Calculated mean nearest-neighbour distance and band gap of crystals that contain oxygen

Calculations with PBEsol in VASP 6.6.1 give the mean nearest-neighbour distance and band gap of the 11 crystals that contain oxygen listed below. The mean atomic mass is not a calculated result. It follows directly from the formula.

| crystal | structure | mean atomic mass (u) | mean nearest-neighbour distance (Å) | band gap (eV) |
|---|---|---|---|---|
| HfNbVMoO8 | P2 | 45.5 | 1.9830 | 0.000 |
| Y4S3O3 | Pnc2 | 50.0 | 2.3029 | 2.466 |
| Zn3AgSbO6 | R-3c | 47.4 | 1.9668 | 0.411 |
| La2S2O | Pnma | 71.6 | 2.5515 | 1.983 |
| Sc4O | Pm-3m | 39.2 | 2.4312 | 0.000 |
| Zr3SnPb2O9 | P4/mmm | 63.4 | 2.2392 | 2.066 |
| KInH2O2 | C2 | 31.3 | 1.4796 | 0.204 |
| Mg2ZnCdO4 | P4/mmm | 36.3 | 2.2009 | 0.165 |
| LaYCu2Te2O2 | P4mm | 80.3 | 2.4532 | 1.208 |
| Sr2WO5 | C2/m | 54.9 | 1.9896 | 2.770 |
| ScBiSO2 | I4mm | 63.6 | 2.3220 | 1.662 |

The mean nearest-neighbour distance ranges from 1.4796 Å for KInH2O2 to 2.5515 Å for La2S2O. As a rule, though not without exceptions, a larger mean nearest-neighbour distance goes with a higher mean atomic mass in this table. The tendency does not hold for Sc4O and Sr2WO5. The mean nearest-neighbour distance of Sc4O is larger (2.4312 Å against 1.9896 Å), but its mean atomic mass is lower (39.2 u against 54.9 u). The trend also fails for Mg2ZnCdO4 relative to Zn3AgSbO6. Although its mean nearest-neighbour distance is larger (2.2009 Å versus 1.9668 Å), Mg2ZnCdO4 has a mean atomic mass of 36.3 u, which is lower than the 47.4 u of Zn3AgSbO6. For Sc4O and LaYCu2Te2O2, the mean nearest-neighbour distances almost match at 2.4312 Å and 2.4532 Å, yet the mean atomic masses are clearly apart, 39.2 u against 80.3 u.